For 6 crystals that contain titanium, the bulk modulus, maximum zone-centre phonon frequency without LO shift and elastic constant C33 listed here come from calculations with MACE-MPA-0, carried out in MACE.

| crystal | structure | bulk modulus (GPa) | max. phonon at Γ, no LO shift (cm⁻¹) | C33 (GPa) |
|---|---|---|---|---|
| Sc6TiTe2 | P-62m | 53.4 | 184.6 | 69.50 |
| TiNbAl2Co8 | R3m | 185.8 | 354.7 | 295.64 |
| Ti2SnCN2 | P3m1 | 198.5 | 527.2 | 296.36 |
| Ti3V2CN4 | R-3m | 242.3 | 576.1 | 405.86 |
| Hf2Ti2VN5 | I4/mmm | 244.9 | 629.1 | 383.61 |
| Ti2ZnCdO6 | R3 | 157.0 | 686.9 | 226.18 |

- As a rule, crystals with a higher bulk modulus here also have a higher elastic constant C33, though the pattern is not without exceptions.
- The comparison between Hf2Ti2VN5 and Ti3V2CN4 breaks the pattern. The bulk modulus is 244.9 GPa for Hf2Ti2VN5 and 242.3 GPa for Ti3V2CN4, but the elastic constant C33 of Hf2Ti2VN5, 383.61 GPa, is lower than the 405.86 GPa found for Ti3V2CN4.
- Averaged over the 3 crystals that contain nitrogen, the bulk modulus comes to 228.6 GPa. The remaining crystals average 132.1 GPa.